Computed values of formation energy, volume per atom, density and minimum direct gap, crystals of four elements

For 9 crystals of four elements, we calculated the formation energy, volume per atom, density and minimum direct gap with PBE, using Quantum ESPRESSO 7.5. The results are collected in the following table.

\begin{tabular}{lrrrr}
\hline
crystal & formation energy (eV/atom) & volume per atom (Å³) & density (g/cm³) & minimum direct gap (eV) \\
\hline
Sc2HfPbO6 (P4/mmm) & -2.483 & 12.9 & 7.39 & 1.041 \\
Ca2TaBiO6 (I4/m) & -2.443 & 14.4 & 6.52 & 2.568 \\
Li2AlGaO4 (C222\_1) & -2.346 & 11.2 & 3.25 & 3.862 \\
LaIn3B4O12 (R32) & -2.297 & 11.9 & 5.02 & 3.533 \\
Mg2HfSn2O8 (C2/m) & -2.278 & 13.0 & 5.83 & 2.333 \\
KNbSO2 (P4mm) & -1.990 & 19.0 & 3.44 & 1.708 \\
KYTeS (R3m) & -1.638 & 30.8 & 3.88 & 2.151 \\
Al3InAs2P2 (Fmm2) & -0.470 & 23.4 & 3.61 & 1.459 \\
Ge3TeSeS (P3m1) & -0.163 & 24.2 & 5.23 & 0.599 \\
\hline
\end{tabular}

On the whole, a higher formation energy tends to come with a larger volume per atom. This does not hold for Li2AlGaO4 and Sc2HfPbO6. The formation energy of Li2AlGaO4 is higher (-2.346 eV/atom against -2.483 eV/atom), but its volume per atom of 11.2 Å³ is smaller than the 12.9 Å³ of Sc2HfPbO6. The tendency also breaks down for LaIn3B4O12 and Ca2TaBiO6. Although LaIn3B4O12 has a higher formation energy than Ca2TaBiO6, -2.297 eV/atom versus -2.443 eV/atom, its volume per atom of 11.9 Å³ is smaller than the 14.4 Å³ of Ca2TaBiO6. Of all crystals here, Li2AlGaO4 comes out with the smallest volume per atom, 11.2 Å³. At the other end is KYTeS, with 30.8 Å³. Splitting the table helps here: the 6 crystals that contain oxygen have an average volume per atom of 13.7 Å³, the other crystals one of 26.1 Å³.